Computed density of states near the Fermi level, mean nearest-neighbour distance and Fermi velocity for crystals with the half-Heusler structure

Calculated density of states near the Fermi level, mean nearest-neighbour distance and Fermi velocity for 6 crystals with the half-Heusler structure follow. Method: optB86b-vdW, program: VASP 6.6.1. Unlike the other columns, mean atomic mass is fixed by the formula.

```
crystal  DOS within 0.2 eV of the Fermi level (states/eV per atom)  mean atomic mass (u)  mean nearest-neighbour distance (Å)  mean Fermi velocity (×10⁵ m/s)
MgCuBi                                                       0.191                    99                                2.763                             8.0
MnPdSb                                                       0.283                    94                                2.671                             7.7
AlGaCu                                                       0.292                    53                                2.491                            11.6
AlGaAu                                                       0.299                    98                                2.624                            11.2
MgNiBi                                                       0.488                    97                                2.694                             6.6
AlGaCo                                                       0.648                    52                                2.433                             5.6
```

In most pairs of crystals, the one with the larger mean nearest-neighbour distance also has the higher mean atomic mass. MnPdSb and AlGaAu break the pattern. Mean nearest-neighbour distance: 2.671 Å for MnPdSb, 2.624 Å for AlGaAu. Mean atomic mass: 94 u for MnPdSb, 98 u for AlGaAu, so the mean atomic mass of MnPdSb is lower. MgCuBi has the largest mean nearest-neighbour distance, 2.763 Å. AlGaCo has the smallest, 2.433 Å.